These are calculated values, not measured ones: Debye temperature, bulk modulus, shear modulus and density for 9 crystals that contain germanium, computed with PET-OMAD-S using UPET 0.3.1. Calculations of this kind do not show whether all of these crystals can be made, and some of them exist only on paper.

```
crystal,structure,elastic Debye temperature (K),bulk modulus (GPa),shear modulus (GPa),density (g/cm³)
Si3Ge7C2,Cm,417.2,92.0,51.8,4.76
GePb4C3,P-4m2,218.7,69.4,30.4,9.18
Cu2GeSnP4,I-4,259.1,84.4,20.2,4.71
Ge6Sn2TeSe7,Pm,230.4,42.4,23.7,5.93
NaSrLiGeS4,I-4,246.8,39.0,12.9,3.05
MgGeAsP,I2_12_12_1,317.1,59.7,26.8,3.63
ZnPtGe2,P-3m1,151.0,85.5,12.9,9.55
Na6ZnGe2,C2/m,212.0,19.1,9.0,2.60
Hf5GeN8,F-43m,445.7,219.4,98.8,10.22
```

The extremes of the density are Hf5GeN8 at 10.22 g/cm³ and Na6ZnGe2 at 2.60 g/cm³. There is a tendency for the bulk modulus to be higher where the density is higher. An exception to this is GePb4C3 compared with Si3Ge7C2. Its density is higher (9.18 g/cm³ against 4.76 g/cm³), and still its bulk modulus (69.4 GPa) is lower than that of Si3Ge7C2 (92.0 GPa).